For 14 crystals of four elements, the density, formation energy and mean nearest-neighbour distance were computed with SevenNet using SevenNet-l3i5. The values are collected in the table below. The mean atomic mass is not a calculated result. It follows directly from the chemical formula.

```
crystal               density (g/cm³)  formation energy (eV/atom)  mean nearest-neighbour distance (Å)  mean atomic mass (u)
CoCu2Pd3Sn6 (P-3m1)              8.62                     -0.2653                               2.6477                   101
LaRu3SiGe (P6_3/mmc)             8.60                     -0.5904                               2.6203                    90
TiPbTeO2 (P4/mmm)                7.21                     -1.2797                               2.3796                    83
LaLuY2O6 (I-42m)                 6.49                     -3.1755                               2.2519                    59
ZrHfSi2O8 (P422)                 6.31                     -3.0034                               1.7722                    38
BaSn2PbSe6 (P4/mmm)              6.00                     -0.5058                               2.8419                   106
CaZr2PbO6 (P4/mmm)               5.95                     -2.7184                               2.2559                    53
Si2Ge4SnPb (Pm)                  5.36                      0.0977                               2.4980                    84
FeCu2GeSe4 (I-42m)               5.34                     -0.2389                               2.4256                    71
Zn4CdTe2Se3 (R3m)                5.30                     -0.5706                               2.5586                    87
Sr3NbGaO7 (I4mm)                 5.25                     -2.6380                               2.1098                    45
K2BiSbTe4 (C2/m)                 5.10                     -0.5966                               3.2429                   115
MgTiSb2S6 (R3)                   3.70                     -0.7609                               2.4914                    51
Mg7Te2Se2S3 (Imm2)               2.98                     -1.1901                               2.5526                    49
```

Crystals with a larger mean nearest-neighbour distance tend to have a higher mean atomic mass as well. A comparison of Mg7Te2Se2S3 with TiPbTeO2 runs the other way. With 2.5526 Å against 2.3796 Å, the mean nearest-neighbour distance of Mg7Te2Se2S3 is larger, while its mean atomic mass, 49 u against 83 u, is lower. Similar as they are in mean nearest-neighbour distance (2.4980 Å for Si2Ge4SnPb, 2.4914 Å for MgTiSb2S6), these two crystals are far apart in mean atomic mass (84 u and 51 u). The largest mean nearest-neighbour distance in the table, 3.2429 Å, belongs to K2BiSbTe4, whereas ZrHfSi2O8 has the smallest, 1.7722 Å.